## Overview of the calculated minimum optical phonon frequency and elastic constant C11 of crystals of space group P4/mmm that contain copper

Calculations with PBEsol, carried out in the unnamed code, provided the minimum optical phonon frequency and elastic constant C11 of the 14 crystals of space group P4/mmm that contain copper given in the table.

| crystal | min. optical phonon at Γ (cm⁻¹) | C11 (GPa) |
|---|---|---|
| AlNi2Cu | 185.74 | 277.28 |
| Al2Ni3Cu | 148.50 | 179.39 |
| TiAlCu2 | 145.20 | 183.53 |
| Nb2CuRu | 119.99 | 272.50 |
| CaCuO2 | 114.57 | 330.30 |
| Ti3AlCu2 | 111.66 | 166.68 |
| Al5CuRuW | 110.66 | 255.82 |
| In2CuRh | 102.91 | 140.59 |
| Ti5Cu3 | 84.70 | 197.94 |
| NbCu2Pt | 82.07 | 249.57 |
| Cu5Ag | 81.09 | 233.53 |
| Ta3Co2Cu | 75.79 | 323.12 |
| Al6CuW | 47.93 | 160.34 |
| Ta2Al5Cu | 38.59 | 210.38 |

For the crystals in the table, the elastic constant C11 gives no clear indication of the minimum optical phonon frequency.